# Zinc-doped crystals and their change in volume per atom and distance to the site's neighbours

This update covers 8 zinc-doped crystals, with the change in volume per atom and distance to the site's neighbours of each calculated with MACE-MPA-0 in MACE.

```
crystal    crystal structure                                                                defect  change in volume (%)  mean distance to neighbours (Å)
SiO2                   I-42d                                            Zn-doped, cell of 24 atoms                 9.140                             1.90
DyBi2ClO4             P4/mmm                                            Zn-doped, cell of 32 atoms                −1.327                             2.01
AlGa2P3                 P3m1                                            Zn-doped, cell of 24 atoms                 0.153                             2.38
CsAuCl3               I4/mmm                                            Zn-doped, cell of 30 atoms                −1.013                             2.41
AlInP2                 I-4m2                                            Zn-doped, cell of 32 atoms                −0.033                             2.45
GaAlSb2                  R3m  Zn-doped, +2.4% biaxial strain in the (0001) plane, cell of 28 atoms                −0.031                             2.68
ZrAl3                 I4/mmm                                            Zn-doped, cell of 32 atoms                 0.005                             2.90
CuAu7                  Fm-3m                                            Zn-doped, cell of 32 atoms                 0.402                             2.93
```

The distance to the site's neighbours and the change in volume per atom don't seem to be connected in any clear way here.